## Calculated mean nearest-neighbour distance and shear modulus of crystals of space group P31m

Calculations with PET-OMAD-S in UPET have given us the mean nearest-neighbour distance and shear modulus of 15 crystals of space group P31m, which are set out in the table below.

| crystal | mean nearest-neighbour distance (Å) | shear modulus (GPa) |
|---|---|---|
| ZrHf3Ti2C3N3 | 2.1931 | 136.2 |
| Y2Sc3Al3InN9 | 2.1642 | 126.1 |
| Al6PN5 | 1.9314 | 92.2 |
| Ga6PN5 | 1.9827 | 89.6 |
| YGa3In2N6 | 2.0024 | 50.7 |
| In6PN5 | 2.1880 | 45.1 |
| Al6P5N | 2.1734 | 42.6 |
| Zn6TeS5 | 2.3432 | 31.2 |
| Al3Ga5InSb3As6 | 2.4950 | 30.5 |
| AlGa2Ag3S6 | 2.4034 | 26.4 |
| Al3GaIn5Sb3As6 | 2.5735 | 26.0 |
| Zn6Te5S | 2.4999 | 24.0 |
| AlGa3In2Sb6 | 2.6763 | 22.6 |
| Sr3Zn6Sb5As | 2.7299 | 16.0 |
| Cd6TeSe2S3 | 2.5680 | 14.7 |

Among these crystals, Sr3Zn6Sb5As has the largest mean nearest-neighbour distance, at 2.7299 Å, while Al6PN5 has the smallest, at 1.9314 Å. The table suggests that a larger mean nearest-neighbour distance goes, more often than not, with a lower shear modulus. The comparison between ZrHf3Ti2C3N3 and YGa3In2N6 runs the other way. Although the mean nearest-neighbour distance of ZrHf3Ti2C3N3 is larger, at 2.1931 Å against 2.0024 Å, its shear modulus is higher, at 136.2 GPa against 50.7 GPa. Although the mean nearest-neighbour distance of Y2Sc3Al3InN9 (2.1642 Å) is very close to that of In6PN5 (2.1880 Å), the two differ clearly in shear modulus, with 126.1 GPa against 45.1 GPa.